# Calculated density of states near the Fermi level and work function for films with (110) faces

This table gives calculated density of states near the Fermi level and work function of 17 films with (110) faces. The calculations were done with r2SCAN in VASP 6.6.1. The geometries come from a prior relaxation with PBEsol.

<table>
<tr><th>crystal</th><th>crystal structure</th><th>film</th><th>DOS within 0.2 eV of the Fermi level (states/eV per atom)</th><th>work function (eV)</th></tr>
<tr><td>CuPtO2(110)</td><td>Pmna</td><td>4.9 Å</td><td>0.6</td><td>5.1</td></tr>
<tr><td>Fe(110)</td><td>bcc</td><td>7.9 Å</td><td>0.9</td><td>5.0</td></tr>
<tr><td>WMoSi4(110)</td><td>Cmme</td><td>7.8 Å</td><td>0.4</td><td>4.9</td></tr>
<tr><td>Ni2Cu3(110)</td><td>I4/mmm</td><td>5.3 Å</td><td>0.8</td><td>4.8</td></tr>
<tr><td>FeRh(110)</td><td>–</td><td>8 Å, Fe at the surface</td><td>0.5</td><td>4.8</td></tr>
<tr><td>MnAl2Cu(110)</td><td>P4/mmm</td><td>5.9 Å</td><td>0.5</td><td>4.7</td></tr>
<tr><td>VRu(110)</td><td>–</td><td>13 Å, Ru at the surface</td><td>1.3</td><td>4.7</td></tr>
<tr><td>NiGe(110)</td><td>Pnma</td><td>8.7 Å</td><td>0.4</td><td>4.6</td></tr>
<tr><td>Al3Rh(110)</td><td>P4/mmm</td><td>4.0 Å</td><td>0.5</td><td>4.5</td></tr>
<tr><td>MnPd(110)</td><td>CsCl type</td><td>13.0 Å</td><td>0.4</td><td>4.5</td></tr>
<tr><td>In6Sn(110)</td><td>C2/m</td><td>9.7 Å</td><td>0.4</td><td>4.0</td></tr>
<tr><td>LaPbSe2(110)</td><td>–</td><td>8 Å, Pb at the surface</td><td>0.5</td><td>3.6</td></tr>
<tr><td>TiTaSi4(110)</td><td>C2/m</td><td>10.2 Å</td><td>0.4</td><td>3.6</td></tr>
<tr><td>RaMo2(110)</td><td>–</td><td>11 Å, Mo at the surface</td><td>0.7</td><td>3.6</td></tr>
<tr><td>HfC(110)</td><td>rock salt</td><td>9.8 Å</td><td>0.3</td><td>3.5</td></tr>
<tr><td>Ti(110)</td><td>fcc</td><td>14.3 Å</td><td>1.3</td><td>3.3</td></tr>
<tr><td>La2Ni3(110)</td><td>Cmce</td><td>8.8 Å</td><td>0.9</td><td>3.0</td></tr>
</table>

No crystal in the table exceeds the work function of CuPtO2(110), 5.1 eV, and none falls below that of La2Ni3(110), 3.0 eV. Work function and density of states near the Fermi level do not appear to be linked in any clear way here. Averaged over the 3 crystals that contain copper, the work function is 4.9 eV. For the remaining crystals it is 4.1 eV.